Crystals of the CsCl type: calculated lattice parameter a and density

The following table gives the lattice parameter a and density of 15 crystals of the CsCl type, as calculated with PBEsol in VASP. The mean atomic mass given in the table was not a result of the calculations but followed directly from the chemical formula.

```
crystal  mean atomic mass (u)  a (Å)  density (g/cm³)
BaHg                   168.96  4.110             8.08
RbAu                   141.22  4.030             7.17
NaY                     55.95  3.959             2.99
LaZn                   102.14  3.689             6.75
LuCd                   143.69  3.612            10.13
YCu                     76.23  3.425             6.30
InAg                   111.34  3.420             9.24
NbTe                   110.25  3.385             9.44
AlP                     28.98  3.091             3.26
AlPt                   111.03  3.060            12.87
AlIr                   109.60  2.991            13.60
TiNi                    53.28  2.971             6.75
NiGe                    65.66  2.930             8.67
CuO                     39.77  2.591             7.60
VH                      25.98  2.485             5.62
```

The lattice parameter a ranged from 2.485 Å for VH to 4.110 Å for BaHg. In most cases, a higher mean atomic mass was accompanied by a larger lattice parameter a. An exception to this tendency was AlPt: its mean atomic mass was higher than that of NaY (111.03 u against 55.95 u), yet its lattice parameter a was smaller (3.060 Å against 3.959 Å).